## Density, formation energy and mean nearest-neighbour distance across crystals of space group R-3, computed values

For 11 crystals of space group R-3 we computed the density, formation energy and mean nearest-neighbour distance with PBEsol in VASP, and the results are collected in the table.

| crystal | density (g/cm³) | formation energy (eV/atom) | mean nearest-neighbour distance (Å) |
|---|---|---|---|
| LiAsO3 | 4.5 | -1.693 | 1.8705 |
| Hg2GePbO6 | 10.5 | -0.889 | 2.0079 |
| AlFeBi2O6 | 8.6 | -1.698 | 2.0166 |
| Mg3FeS8 | 3.2 | -0.826 | 2.2311 |
| BaBiO3 | 8.0 | -1.938 | 2.2612 |
| Ti3CoS6 | 4.2 | -1.314 | 2.3154 |
| Li2MoGeSe6 | 5.6 | -0.388 | 2.5189 |
| AlInSe3 | 5.5 | -0.640 | 2.5656 |
| Mo6SbTe8 | 7.9 | -0.174 | 2.7155 |
| AlInTe3 | 6.0 | -0.279 | 2.7929 |
| LiBi6Se8 | 7.7 | -0.319 | 2.8446 |

Mo6SbTe8 has the highest formation energy in the table, at -0.174 eV/atom, and BaBiO3 has the lowest formation energy, at -1.938 eV/atom. The mean nearest-neighbour distance and the formation energy broadly move together here. Where the mean nearest-neighbour distance is larger, the formation energy is mostly higher too. The tendency does not hold for BaBiO3 and Hg2GePbO6. The mean nearest-neighbour distance of BaBiO3 is larger, 2.2612 Å compared with 2.0079 Å, but its formation energy, -1.938 eV/atom, is lower than that of Hg2GePbO6, -0.889 eV/atom.